# Crystals with the Heusler structure that contain palladium: minimum optical phonon frequency, volume per atom and maximum zone-centre phonon frequency without LO shift

Calculations with PET-OMat-S, performed in UPET 0.3.1, provide the minimum optical phonon frequency, volume per atom and maximum zone-centre phonon frequency without LO shift of the 12 crystals with the Heusler structure that contain palladium tabulated below.

```
crystal  min. optical phonon at Γ (cm⁻¹)  volume per atom (Å³)  max. phonon at Γ, no LO shift (cm⁻¹)
Au2PdSn                            82.23                  18.7                                   121
MnPd2Sb                            88.33                  16.9                                   150
AgAuPd2                           114.80                  16.6                                   169
AgPd2Ru                           123.19                  15.9                                   175
MnPd2Ge                            96.92                  15.1                                   191
Al2AuPd                            80.19                  15.4                                   235
MgInPd2                            97.23                  17.1                                   235
MnAlPd2                           112.73                  14.7                                   242
MgZn2Pd                           120.18                  15.4                                   256
LiAgPd2                           116.24                  15.5                                   312
LiGa2Pd                           132.89                  14.7                                   336
Li2CdPd                            86.18                  15.4                                   384
```

The volume per atom and the maximum zone-centre phonon frequency without LO shift show a broad tendency to run in opposite directions. Crystals with a larger volume per atom mostly have a lower maximum zone-centre phonon frequency without LO shift. The trend does not hold for all pairs. The volume per atom of LiAgPd2 is larger than that of MnPd2Ge (15.5 Å³ against 15.1 Å³), but its maximum zone-centre phonon frequency without LO shift is higher (312 cm⁻¹ against 191 cm⁻¹). Separating out the 3 crystals that contain gold gives a mean volume per atom of 16.9 Å³ for this subset and 15.6 Å³ for the others.